## Calculated maximum zone-centre phonon frequency without LO shift, density and mean nearest-neighbour distance of crystals that contain caesium

The table lists the maximum zone-centre phonon frequency without LO shift, density and mean nearest-neighbour distance of 16 crystals that contain caesium, calculated with SevenNet-0 in SevenNet. Unlike the calculated columns, the mean atomic mass comes from the formula.

| crystal | structure | mean atomic mass (u) | max. phonon at Γ, no LO shift (cm⁻¹) | density (g/cm³) | mean nearest-neighbour distance (Å) |
|---|---|---|---|---|---|
| CsPbCl3 | cubic perovskite | 89.29 | 104.95 | 3.92 | 3.1082 |
| Cs2CuAsI6 | Fm-3m | 116.57 | 119.44 | 4.95 | 3.1329 |
| Cs2InCuBr6 | Fm-3m | 92.36 | 144.17 | 4.69 | 2.9342 |
| CsTlF3 | cubic perovskite | 78.86 | 230.14 | 5.93 | 2.5970 |
| CsNaF2 | R-3m | 48.47 | 249.23 | 3.99 | 2.6371 |
| Cs2TiPCl | P-6m2 | 76.02 | 253.74 | 3.35 | 3.0442 |
| Cs4TiGeCl12 | R-3m | 59.86 | 328.75 | 3.00 | 2.6620 |
| CsLaSn2O6 | P4/mmm | 60.52 | 606.93 | 7.01 | 2.2360 |
| CsLaTi2O6 | P4/mmm | 46.35 | 668.71 | 6.00 | 2.1510 |
| CsBaH3 | cubic perovskite | 54.65 | 699.07 | 3.41 | 2.7633 |
| Cs3TaNb2O9 | Cmmm | 60.63 | 736.33 | 7.00 | 2.2459 |
| CsLiNb2O6 | R32 | 42.17 | 812.97 | 5.16 | 2.1847 |
| CsLiTa2O6 | Pmm2 | 59.77 | 895.22 | 5.17 | 1.9928 |
| CsSrH3 | cubic perovskite | 44.71 | 915.68 | 3.13 | 2.6587 |
| CsKPbH6O6 | R3 | 32.08 | 3389.22 | 4.23 | 1.3268 |
| CsKHfH6O6 | R3 | 30.17 | 3412.76 | 4.10 | 1.3154 |

The highest maximum zone-centre phonon frequency without LO shift in the table belongs to CsKHfH6O6 (3412.76 cm⁻¹), the lowest maximum zone-centre phonon frequency without LO shift to CsPbCl3 (104.95 cm⁻¹). The maximum zone-centre phonon frequency without LO shift is usually lower where the mean atomic mass is higher. Exceptions exist. One is Cs3TaNb2O9, whose mean atomic mass of 60.63 u is higher than the 48.47 u of CsNaF2, while its maximum zone-centre phonon frequency without LO shift of 736.33 cm⁻¹ is higher than the 249.23 cm⁻¹ of CsNaF2.